We calculated band gaps for 15 crystals of space group P-3m1 with r2SCAN+D3(BJ) in GPAW, and the results are collected in the table below. The crystal structures had been relaxed beforehand with PBEsol. Unlike the other columns, mean atomic mass follows from the chemical formula alone.

| crystal | band gap (eV) | mean atomic mass (u) |
|---|---|---|
| Na2CuBr3 | 2.01 | 58.2 |
| Mg3TeSe2 | 1.07 | 59.7 |
| CuAuSn2 | 0.00 | 124.5 |
| CuAg2Br3 | 0.66 | 86.5 |
| CaBe2Sb2 | 0.49 | 60.3 |
| CaBe2P2 | 0.99 | 24.0 |
| SrMg2As2 | 1.72 | 57.2 |
| SnP | 0.00 | 74.8 |
| Mg3As2 | 1.37 | 44.6 |
| Cd3TeSe2 | 0.00 | 103.8 |
| GeSn | 0.00 | 95.7 |
| Mg3Bi2 | 0.35 | 98.2 |
| Cs2GeF6 | 7.07 | 50.3 |
| CaBe2As2 | 0.96 | 41.6 |
| Zn3TeSe2 | 0.00 | 80.3 |

In most cases a higher mean atomic mass goes along with a smaller band gap. Na2CuBr3 goes against this: its mean atomic mass is higher than that of CaBe2P2 (58.2 u against 24.0 u), yet its band gap is larger (2.01 eV against 0.99 eV). For CaBe2P2 0.99 eV, CaBe2As2 0.96 eV, CaBe2Sb2 0.49 eV, with one element stepping down the periodic table, the band gap goes down at every step.